For 11 films with (0001) faces, the work function, mean nearest-neighbour distance and surface energy given below were obtained from PBEsol calculations performed with the unnamed code.

| crystal | crystal structure | film | work function (eV) | mean nearest-neighbour distance (Å) | surface energy (J/m²) |
|---|---|---|---|---|---|
| Ti2O3(0001) | R-3c | 6.9 Å | 3.13 | 1.908 | 1.84 |
| Co(0001) | hcp | 9.9 Å | 5.14 | 2.404 | 2.56 |
| InNi3(0001) | P6_3/mmc | 8.3 Å | 4.83 | 2.500 | 1.77 |
| WSiGe(0001) | P3_212 | 4.5 Å | 4.61 | 2.522 | 1.98 |
| MoSiSn(0001) | P3_212 | 7.0 Å | 4.34 | 2.556 | 1.50 |
| IrRu(0001) | P-3m1 | 8.6 Å | 5.53 | 2.615 | 2.34 |
| Pt2Sn3(0001) | P6_3/mmc | 13.0 Å | 3.94 | 2.719 | 0.88 |
| ThCd3(0001) | P6_3/mmc | 7.3 Å | 3.63 | 3.091 | 1.10 |
| Mg3Sn(0001) | P6_3/mmc | 7.7 Å | 3.66 | 3.137 | 0.57 |
| Na3Bi(0001) | P6_3/mmc | 14.0 Å | 3.76 | 3.247 | 0.36 |
| SnPb3(0001) | P6_3/mmc | 8.5 Å | 3.95 | 3.358 | 0.49 |

- The largest mean nearest-neighbour distance in the table is that of SnPb3(0001), at 3.358 Å, whereas Ti2O3(0001), at 1.908 Å, has the smallest.
- The surface energy tends to be lower where the mean nearest-neighbour distance is larger, although the trend is not strict.
- One departure from the trend involves IrRu(0001) and InNi3(0001): IrRu(0001) has the larger mean nearest-neighbour distance of the two (2.615 Å versus 2.500 Å) but the higher surface energy (2.34 J/m² versus 1.77 J/m²).